For 15 crystals that contain phosphorus, minimum direct gaps were computed at the WC level using FLEUR and are summarized in the table. The calculations used structures relaxed at the r2SCAN level. The mean atomic mass column is obtained from composition alone, not from the calculations.

```json
[
  {"crystal": "BP", "structure": "wurtzite", "mean atomic mass (u)": 20.9, "minimum direct gap (eV)": 2.7},
  {"crystal": "MgBe2P2", "structure": "P-3m1", "mean atomic mass (u)": 20.9, "minimum direct gap (eV)": 2.7},
  {"crystal": "GaAlP2", "structure": "R3m", "mean atomic mass (u)": 39.7, "minimum direct gap (eV)": 1.8},
  {"crystal": "ScNiP", "structure": "half-Heusler", "mean atomic mass (u)": 44.9, "minimum direct gap (eV)": 1.3},
  {"crystal": "Lu2BeP2S", "structure": "P-6m2", "mean atomic mass (u)": 75.5, "minimum direct gap (eV)": 1.3},
  {"crystal": "Al4As3P", "structure": "Amm2", "mean atomic mass (u)": 45.5, "minimum direct gap (eV)": 1.3},
  {"crystal": "ZnGeP2", "structure": "I-42d", "mean atomic mass (u)": 50.0, "minimum direct gap (eV)": 1.3},
  {"crystal": "ZnSiAsP", "structure": "I2_12_12_1", "mean atomic mass (u)": 49.8, "minimum direct gap (eV)": 1.1},
  {"crystal": "Zn2Ge2AsP3", "structure": "C2", "mean atomic mass (u)": 55.5, "minimum direct gap (eV)": 1.0},
  {"crystal": "MgCdSn2P4", "structure": "I-4", "mean atomic mass (u)": 62.3, "minimum direct gap (eV)": 0.8},
  {"crystal": "Mg2PBr", "structure": "P-6m2", "mean atomic mass (u)": 39.9, "minimum direct gap (eV)": 0.8},
  {"crystal": "AlInAsP", "structure": "R3m", "mean atomic mass (u)": 61.9, "minimum direct gap (eV)": 0.6},
  {"crystal": "Ba2TlPCl2", "structure": "P-6m2", "mean atomic mass (u)": 96.8, "minimum direct gap (eV)": 0.6},
  {"crystal": "GaIn3P4", "structure": "Cm", "mean atomic mass (u)": 67.3, "minimum direct gap (eV)": 0.5},
  {"crystal": "Ca2AuP", "structure": "Heusler", "mean atomic mass (u)": 77.0, "minimum direct gap (eV)": 0.4}
]
```

The data show a general trend of mean atomic mass falling with increasing minimum direct gap. For Lu2BeP2S and Mg2PBr the trend does not hold: Lu2BeP2S has the larger minimum direct gap (1.3 eV, 0.8 eV for Mg2PBr), and its mean atomic mass of 75.5 u is higher than the 39.9 u of Mg2PBr.